Calculated mean nearest-neighbour distance and Young's modulus of crystals that contain nickel

Each of the 10 crystals that contain nickel in the table was calculated with EAM in LAMMPS 22 Jul 2025, and the rows give the resulting mean nearest-neighbour distance and Young's modulus.

```
crystal             mean nearest-neighbour distance (Å)  Young's modulus (GPa)
Al8CoNi3 (Pm-3m)                                   2.43                     92
FeCo2Ni (Pmm2)                                     2.50                    151
FeCoNi5Pt (Immm)                                   2.50                    187
CoNiCu2 (P2/c)                                     2.51                    158
CoNi4Pd2Pt (P4mm)                                  2.51                    164
CoNi2Cu6Pt3 (Pmm2)                                 2.51                    154
Fe3Ni5Pt4 (Pmmm)                                   2.53                    148
Co5NiPt2 (Immm)                                    2.55                    157
NiMo3 (Fm-3m)                                      2.68                    248
Al14NiPt (Cmmm)                                    2.79                     95
```

The Young's modulus spans from 92 GPa for Al8CoNi3 to 248 GPa for NiMo3. Between the Young's modulus and the mean nearest-neighbour distance, no consistent trend can be seen here.